# Effective hole mass, mean nearest-neighbour distance and density of crystals of space group Amm2: calculated values

Below are 19 crystals of space group Amm2. Their effective hole mass, mean nearest-neighbour distance and density were computed at the PBE level with Quantum ESPRESSO.

| crystal | hole mass (mₑ) | mean nearest-neighbour distance (Å) | density (g/cm³) |
|---|---|---|---|
| ScTaPb2O6 | 0.630 | 2.055 | 8.626 |
| ScNbPb2O6 | 0.640 | 2.042 | 7.503 |
| MgTa2SnO8 | 1.528 | 1.933 | 6.194 |
| Sr2TiSnO6 | 1.214 | 2.089 | 5.506 |
| BaSrTi2O6 | 1.329 | 2.068 | 5.359 |
| Ba2CaTi3O9 | 1.336 | 2.039 | 5.156 |
| KLaTi2O6 | 1.350 | 2.068 | 5.009 |
| MgCd3Se4 | 0.248 | 2.643 | 4.833 |
| ScNbGe2O6 | 0.903 | 1.927 | 4.488 |
| MgNb2SnO8 | 1.556 | 1.927 | 4.457 |
| Li2TaNbO6 | 3.274 | 1.907 | 4.446 |
| Li2NbBiO6 | 3.250 | 1.941 | 4.443 |
| Al4Sb3As | 0.162 | 2.597 | 4.005 |
| TaNbV2O10 | 1.829 | 1.778 | 4.002 |
| KScTi2O6 | 1.738 | 1.964 | 3.721 |
| Mn2SeSO8 | 1.195 | 1.665 | 3.648 |
| Al4SbP3 | 0.265 | 2.423 | 2.917 |
| Al4AsP3 | 0.303 | 2.395 | 2.663 |
| Li5PS4Cl2 | 1.497 | 2.238 | 1.938 |

Compare any two crystals in the table. In most cases, the one with the larger mean nearest-neighbour distance has the smaller effective hole mass. An exception to the trend: KScTi2O6 has a larger mean nearest-neighbour distance than Mn2SeSO8 (1.964 Å against 1.665 Å), but a larger effective hole mass (1.738 mₑ against 1.195 mₑ).